**Density of states near the Fermi level and lattice parameter a of crystals of space group P-62m**

Each row of the table is one of 18 crystals of space group P-62m, and the columns give the density of states near the Fermi level and lattice parameter a. These values were obtained by calculation with LDA in GPAW 26.7.0. Keep in mind that such calculations cannot show whether every one of these crystals can be made, and some are known only on paper.

| crystal | DOS within 0.2 eV of the Fermi level (states/eV per atom) | a (Å) |
|---|---|---|
| CaCdSb | 0.50 | 7.717 |
| CaCdPb | 0.19 | 7.567 |
| CaCdGe | 0.10 | 7.120 |
| W6Si2Ge | 0.60 | 7.031 |
| Ta6Si2Ge | 0.85 | 7.017 |
| Zr3Ti3SiGe2 | 0.64 | 6.941 |
| Mo6Si2Ge | 0.59 | 6.927 |
| MnPdGe | 0.33 | 6.921 |
| Ti3Nb3SiGe2 | 0.76 | 6.751 |
| Ti3Ta3SiGe2 | 0.79 | 6.733 |
| ScAgGe | 0.19 | 6.732 |
| TiGaNi | 0.59 | 6.637 |
| Pd6Si2Ge | 0.22 | 6.493 |
| Hf3Cu4Ge2 | 0.32 | 6.243 |
| Ti3Ir3Si2Ge | 0.67 | 6.225 |
| NbCoSi | 0.84 | 6.090 |
| Ti3Co3Si2Ge | 0.73 | 5.926 |
| LiMg2 | 0.41 | 5.351 |

Knowing the density of states near the Fermi level of a crystal in this table tells you little about its lattice parameter a. A mean density of states near the Fermi level of 0.67 states/eV per atom for the 10 crystals that contain silicon stands against 0.33 states/eV per atom for all the others. Of all the crystals listed, Ta6Si2Ge has the highest density of states near the Fermi level and CaCdGe the lowest density of states near the Fermi level, with 0.85 states/eV per atom and 0.10 states/eV per atom.